**Calculated electron affinity and band gap across sheets that contain tellurium**

The electron affinity and band gap of 10 sheets that contain tellurium fill the table below. None of these numbers is measured. VASP computes them all with r2SCAN+rVV10. All calculations start from crystal structures that PBE has already relaxed.

| crystal | electron affinity (eV) | band gap (eV) |
|---|---|---|
| Ge4Te3Se | 3.437 | 0.94 |
| WMoTe4 | 3.805 | 1.16 |
| Sb2Te3 | 4.325 | 0.91 |
| ScBiSb2Te4Se2 | 4.349 | 1.10 |
| BiSb3Te6 | 4.360 | 0.93 |
| ScSb3Te6 | 4.478 | 0.89 |
| BiSbTe2Se | 4.499 | 0.90 |
| ScSbTe2Se | 4.674 | 0.67 |
| Sc2Te3 | 4.783 | 0.91 |
| Sc3SbTe6 | 4.987 | 0.82 |

The largest electron affinity belongs to Sc3SbTe6 (4.987 eV) and the smallest to Ge4Te3Se (3.437 eV). The table shows an opposing tendency: a larger band gap usually goes with a smaller electron affinity. The trend does not hold for Sc2Te3 and ScSb3Te6. The band gap of Sc2Te3 (0.91 eV) exceeds that of ScSb3Te6 (0.89 eV), while the electron affinity of Sc2Te3 (4.783 eV) is larger than the 4.478 eV of ScSb3Te6.